Data on crystals with the hcp structure: lattice parameter c and mean nearest-neighbour distance

The table below lists the lattice parameter c and mean nearest-neighbour distance of 11 crystals with the hcp structure, all calculated with PBE+rVV10L in VASP.

```
crystal,c (Å),mean nearest-neighbour distance (Å)
Ru,4.266,2.6449
Os,4.341,2.6886
Re,4.476,2.7504
Ti,4.633,2.8675
Pt,4.744,2.7529
Ag,4.767,2.9086
Al,4.789,2.8260
Ge,4.830,2.9809
Mg,5.151,3.1677
Sn,5.474,3.3626
Pb,5.790,3.5059
```

There is a general tendency for the mean nearest-neighbour distance to be larger in crystals whose lattice parameter c is larger. The tendency does not hold for every pair. Pt has the larger lattice parameter c (4.744 Å against 4.633 Å for Ti), yet its mean nearest-neighbour distance of 2.7529 Å is smaller than that of Ti, at 2.8675 Å. The mean nearest-neighbour distance ranges from 2.6449 Å for Ru up to 3.5059 Å for Pb.